Calculated values of maximum gap near the Fermi level and maximum atomic spin moment for point defects in crystals that contain selenium

The table reports maximum gap near the Fermi level and maximum atomic spin moment for 8 point defects in crystals that contain selenium. These values were not measured but calculated, with LDA in CP2K 2026.2. The calculations were carried out on structures that had already been relaxed with r2SCAN.

| crystal | crystal structure | defect | max. gap near the Fermi level (eV) | max. spin moment of an atom (μB) |
|---|---|---|---|---|
| MnGa2Se4 | I-4 | 10% Ge | 0.41 | 4.6 |
| NaCrSe2 | R-3m | I-doped, cell of 28 atoms | 0.47 | 3.6 |
| KFeSe2 | C2/c | Mn-doped, cell of 32 atoms | 0.21 | 3.4 |
| CdSe | wurtzite | 25% Ti | 0.75 | 2.0 |
| MgSe | R3m | P-doped, cell of 24 atoms | 1.77 | 0.6 |
| MgCdSeS | Pmm2 | As-doped, cell of 32 atoms | 0.74 | 0.6 |
| GeSnSeS3 | P1 | Br-doped, cell of 36 atoms | 0.67 | 0.4 |
| GaSe | – | Ga-on-Se antisite, sheet, cell of 36 atoms | 0.81 | 0.3 |

Across the table, a larger maximum atomic spin moment mostly coincides with a smaller maximum gap near the Fermi level. Counter to the trend, CdSe with 25% Ti shows a maximum gap near the Fermi level of 0.75 eV, which is larger than the 0.67 eV found for Br-doped GeSnSeS3, even though CdSe with 25% Ti has the larger maximum atomic spin moment (2.0 μB against 0.4 μB). The largest maximum gap near the Fermi level in the table is found for P-doped MgSe (1.77 eV), and the smallest maximum gap near the Fermi level for Mn-doped KFeSe2 (0.21 eV).